### Table of density of states near the Fermi level and Young's modulus for crystals that contain antimony

Below are 10 crystals that contain antimony. For each one the density of states near the Fermi level and Young's modulus were calculated with r2SCAN, using the unnamed code.

| crystal | DOS within 0.2 eV of the Fermi level (states/eV per atom) | Young's modulus (GPa) |
|---|---|---|
| La2Sb (I4/mmm) | 1.22 | 80.75 |
| In2SbAs (P-4m2) | 0.40 | 62.41 |
| YSb (rock salt) | 0.11 | 100.25 |
| GaBSb2 (P3m1) | 0.07 | 114.40 |
| In2AuSb3 (Imm2) | 0.43 | 21.88 |
| InAuSb2 (P-4m2) | 0.48 | 23.15 |
| Li2PtSb (F-43m) | 0.29 | 88.48 |
| SnSb (rock salt) | 0.38 | 79.24 |
| ThSb2 (P4/nmm) | 0.37 | 90.30 |
| ScSb (rock salt) | 0.15 | 102.97 |

The density of states near the Fermi level ranges from 0.07 states/eV per atom for GaBSb2 to 1.22 states/eV per atom for La2Sb. Crystals with a higher Young's modulus mostly have a lower density of states near the Fermi level. The trend has exceptions. One is La2Sb. Its Young's modulus is 80.75 GPa, above the 62.41 GPa of In2SbAs. But its density of states near the Fermi level, 1.22 states/eV per atom, is higher than the 0.40 states/eV per atom of In2SbAs.